## Results: minimum direct gaps of crystals that contain germanium

This section reports the minimum direct gaps of 9 crystals that contain germanium. The values were calculated with ABINIT 10.8.3, using LDA. The crystal structures used here had previously been relaxed with PBE. Mean atomic masses were derived from the formulas and are not outputs of the calculations.

```
crystal         minimum direct gap (eV)  mean atomic mass (u)
GeSnO3 (C2/c)                     1.685                    48
GeSnO4 (Cmmm)                     0.510                    43
Ge3N4 (I-43d)                     1.621                    39
GeO2 (Cc)                         3.033                    35
Ti2GeO6 (C222)                    3.630                    29
MgGeO3 (C2/c)                     2.554                    29
SiGeN2O (Cm)                      3.187                    29
Mg3GeO4 (Cmmm)                    2.277                    26
Si5GeN8 (Pm)                      3.997                    23
```

- An inverse relation between minimum direct gap and mean atomic mass is observed: a larger minimum direct gap mostly goes with a lower mean atomic mass.
- A counterexample is GeO2, whose minimum direct gap (3.033 eV) is larger than that of Mg3GeO4 (2.277 eV) but whose mean atomic mass (35 u) is higher than the value for Mg3GeO4 (26 u).
- The smallest minimum direct gap was calculated for GeSnO4, 0.510 eV, whereas Si5GeN8 reaches the largest minimum direct gap in the set, 3.997 eV.